Calculated mean nearest-neighbour distance and formation energy are given for 15 crystals that contain tantalum. The calculations were done with r2SCAN in VASP. The column of mean atomic mass comes from the formula, not from the calculations.

| crystal | mean nearest-neighbour distance (Å) | formation energy (eV/atom) | mean atomic mass (u) |
|---|---|---|---|
| TaNb5P6 (P-6) | 2.4410 | -0.559 | 69 |
| K2TaI6 (Fm-3m) | 3.0637 | -1.150 | 113 |
| Ta3C2N (R32) | 2.2534 | -0.658 | 97 |
| TaNbB2O8 (I-4m2) | 1.5690 | -2.851 | 35 |
| TaNbAs2 (P3m1) | 2.6029 | 0.168 | 106 |
| TaRuW (Amm2) | 2.6807 | -0.077 | 155 |
| ZrTa3C2 (C2/m) | 2.2088 | -0.682 | 110 |
| Ta3AlCN3 (Pmm2) | 2.1172 | -0.915 | 78 |
| K2TaNbO6 (R3m) | 2.0968 | -2.888 | 45 |
| TaSi5C6 (P3m1) | 1.9078 | -0.217 | 33 |
| TaNbCo2Ru2 (Imm2) | 2.5591 | -0.055 | 99 |
| Ba2TaBiO6 (Fm-3m) | 2.2337 | -2.803 | 76 |
| Ta3Al3C5 (P6_3/mmc) | 2.0827 | -0.423 | 62 |
| Ta2Mo2Si5Ge3 (Amm2) | 2.6554 | -0.261 | 76 |
| TaNb (R-3m) | 2.8344 | 0.102 | 137 |

On the whole, the mean nearest-neighbour distance is larger in crystals whose mean atomic mass is higher. The trend is not without exceptions. One exception is ZrTa3C2 compared with Ta2Mo2Si5Ge3: ZrTa3C2 has the higher mean atomic mass of the two (110 u against 76 u), yet its mean nearest-neighbour distance is smaller (2.2088 Å against 2.6554 Å). The same kind of deviation is also seen when Ta3AlCN3 is compared with TaNb5P6. A higher mean atomic mass is computed for Ta3AlCN3 (78 u against 69 u). Even so, a smaller mean nearest-neighbour distance is computed for Ta3AlCN3 (2.1172 Å) than for TaNb5P6 (2.4410 Å). Of all entries, the mean nearest-neighbour distance of K2TaI6 is largest (3.0637 Å). That of TaNbB2O8 is smallest (1.5690 Å).